**The maximum shift of a host atom and maximum gap near the Fermi level of copper interstitials**

The following table lists 17 copper interstitials together with their maximum shift of a host atom and maximum gap near the Fermi level, values that were obtained from PBEsol calculations carried out in the unnamed plane-wave code.

```
crystal,crystal structure,defect,max. shift of a host atom (Å),max. gap near the Fermi level (eV)
Se,P3_121,"Cu interstitial, cell of 28 atoms",0.45,0.2
Cd2AsP3,C2,"Cu interstitial, cell of 25 atoms",2.60,0.3
FeS2,Pnnm,"Cu interstitial, cell of 25 atoms",0.22,0.3
Cr2F5,C2/c,"Cu interstitial, cell of 29 atoms",0.24,0.5
ZrS2,P2_1/c,"Cu interstitial, cell of 25 atoms",0.25,0.6
Al5Ga2InAs2P6,P1,"Cu interstitial, cell of 33 atoms",0.13,0.6
NbVO5,Cc,"Cu interstitial, cell of 29 atoms",0.21,0.6
Ga2AsP,Cm,"Cu interstitial, −0.75% biaxial strain in the (11-20) plane, cell of 37 atoms",0.08,0.7
ZnCdTe2,Cm,"Cu interstitial, cell of 33 atoms",0.15,0.7
LuTlSe2,R-3m,"Cu interstitial, cell of 29 atoms",0.46,0.8
Al4AsP3,Amm2,"Cu interstitial, cell of 33 atoms",0.07,1.1
TiSiC2,R3m,"Cu interstitial, −1% biaxial strain in the (0001) plane, cell of 65 atoms",0.15,1.1
Na4SnO4,P-1,"Cu interstitial, cell of 37 atoms",1.26,1.3
Os3Sn15O14,Cm,"Cu interstitial, cell of 33 atoms",0.25,1.3
Ba2ZrTiO6,P4mm,"Cu interstitial, cell of 31 atoms",0.48,1.6
TlCl,rock salt,"Cu interstitial, cell of 33 atoms",0.42,1.8
KZn2BBr2O3,R32,"Cu interstitial, cell of 37 atoms",1.79,2.1
```

The largest maximum gap near the Fermi level in the table is found for the Cu interstitial in KZn2BBr2O3, namely 2.1 eV, and the smallest for the Cu interstitial in Se, namely 0.2 eV. The maximum gap near the Fermi level offers little guidance as to the maximum shift of a host atom here, since the two show no clear connection across the table. Averaging the maximum gap near the Fermi level separately gives 1.4 eV for the 5 crystals that contain oxygen and 0.7 eV for the rest of the table.